### Work function and density of states near the Fermi level of films with (010) faces

The following table gives calculated values of work function and density of states near the Fermi level for 18 films with (010) faces. All calculations used AM05 and were run in SIESTA 5.4.2. Structural relaxation was carried out separately, with PBE, prior to these calculations.

```
crystal         crystal structure                     film  work function (eV)  DOS within 0.2 eV of the Fermi level (states/eV per atom)
AlNiCu(010)                  Imm2                    5.0 Å               4.163                                                       0.50
NiPdSi2(010)               Pmc2_1                   17.8 Å               4.212                                                       0.42
NbMo(010)                    Cmmm                    9.2 Å               4.109                                                       0.90
Hf2TaNbC4(010)               C2/m                    8.1 Å               3.398                                                       0.28
TiSi(010)                    Cmmm                   12.7 Å               3.285                                                       0.67
Nb3AsP2(010)                 Imm2                    5.1 Å               4.188                                                       0.93
Ta2RuW2Mo(010)                  –  14 Å, Ru at the surface               4.253                                                       0.65
TaWMo(010)                      –  14 Å, Mo at the surface               4.351                                                       0.64
Ta2ReW2Mo(010)                  –  14 Å, Re at the surface               4.462                                                       0.57
Ti2AlSi(010)                    –   7 Å, Al at the surface               3.930                                                       0.91
TiTa2W2Mo(010)                  –  14 Å, Ti at the surface               4.230                                                       1.11
WMoSi4(010)                  Cmmm                   11.8 Å               4.359                                                       0.42
CrFeTe2(010)                 Imm2                   17.1 Å               4.430                                                       0.79
TiVSi4(010)                  Amm2                    3.5 Å               4.339                                                       1.24
TiTaSi4(010)                 Amm2                    7.1 Å               4.438                                                       0.45
TiSi2(010)                   Fddd                    6.2 Å               4.514                                                       0.63
HfCo2WSi2(010)             Pmc2_1                    7.1 Å               3.524                                                       0.99
CoNiSiGe(010)              Pmc2_1                   17.7 Å               3.971                                                       0.39
```

Of all entries, TiVSi4(010) has the highest density of states near the Fermi level (1.24 states/eV per atom) and Hf2TaNbC4(010) the lowest (0.28 states/eV per atom). Plotting the work function against the density of states near the Fermi level for these entries gives no recognizable trend. Of the crystals in the table, 3 contain nickel. Their mean density of states near the Fermi level is 0.44 states/eV per atom, against 0.75 states/eV per atom for the others.